# Table of band gap and mean nearest-neighbour distance: crystals of space group C2 that contain arsenic

The table collects calculated band gap and mean nearest-neighbour distance for 20 crystals of space group C2 that contain arsenic. The method was PBEsol, and the unnamed program. The column for mean atomic mass is included for comparison. It is fixed by the formula rather than obtained from the calculations.

<table>
<tr><th>crystal</th><th>mean atomic mass (u)</th><th>band gap (eV)</th><th>mean nearest-neighbour distance (Å)</th></tr>
<tr><td>AuSnAs</td><td>130.20</td><td>0.000</td><td>2.54</td></tr>
<tr><td>Al4GaIn5Sb8As2</td><td>93.78</td><td>0.212</td><td>2.66</td></tr>
<tr><td>Al2GaIn2Sb4As</td><td>91.53</td><td>0.236</td><td>2.64</td></tr>
<tr><td>AlGaAg2As2I2</td><td>89.51</td><td>0.565</td><td>2.49</td></tr>
<tr><td>Al2Ga2InSb4As</td><td>87.02</td><td>0.281</td><td>2.62</td></tr>
<tr><td>HfTiGa2As2</td><td>85.94</td><td>0.000</td><td>2.67</td></tr>
<tr><td>Cd2As3P</td><td>80.09</td><td>0.409</td><td>2.43</td></tr>
<tr><td>AlGa3In2As6</td><td>76.28</td><td>0.241</td><td>2.49</td></tr>
<tr><td>Al3GaIn2As6</td><td>69.15</td><td>0.729</td><td>2.49</td></tr>
<tr><td>Nb4AsP3</td><td>67.43</td><td>0.000</td><td>2.53</td></tr>
<tr><td>MgZnSi2Sb2As2</td><td>67.40</td><td>0.378</td><td>2.47</td></tr>
<tr><td>Ga3In2As2N3</td><td>63.07</td><td>0.000</td><td>2.10</td></tr>
<tr><td>Co6AsP</td><td>57.44</td><td>0.000</td><td>2.23</td></tr>
<tr><td>Mg2GeSnAs2P2</td><td>56.47</td><td>1.035</td><td>2.44</td></tr>
<tr><td>Mg2Ge2As3P</td><td>56.20</td><td>0.928</td><td>2.42</td></tr>
<tr><td>Cd2Si2AsP3</td><td>56.10</td><td>1.163</td><td>2.34</td></tr>
<tr><td>Al2Ga4As3P3</td><td>54.21</td><td>1.297</td><td>2.39</td></tr>
<tr><td>Al3InAs2P2</td><td>50.94</td><td>1.459</td><td>2.41</td></tr>
<tr><td>Mg2Ge2AsP3</td><td>45.21</td><td>1.244</td><td>2.39</td></tr>
<tr><td>Mg2Si2AsP3</td><td>34.08</td><td>1.106</td><td>2.33</td></tr>
</table>

With a mean atomic mass of 57.44 u, Co6AsP is very close to Mg2GeSnAs2P2, at 56.47 u. The band gap is another matter: 0.000 eV for Co6AsP, 1.035 eV for Mg2GeSnAs2P2. Crystals with a higher mean atomic mass mostly have a smaller band gap. An exception is AlGaAg2As2I2: its mean atomic mass is higher than that of Co6AsP (89.51 u against 57.44 u), yet its band gap is larger (0.565 eV against 0.000 eV). Band gaps calculated with PBEsol are usually smaller than measured ones. These calculations cannot tell us whether every crystal listed can be made in practice, and several exist only on paper.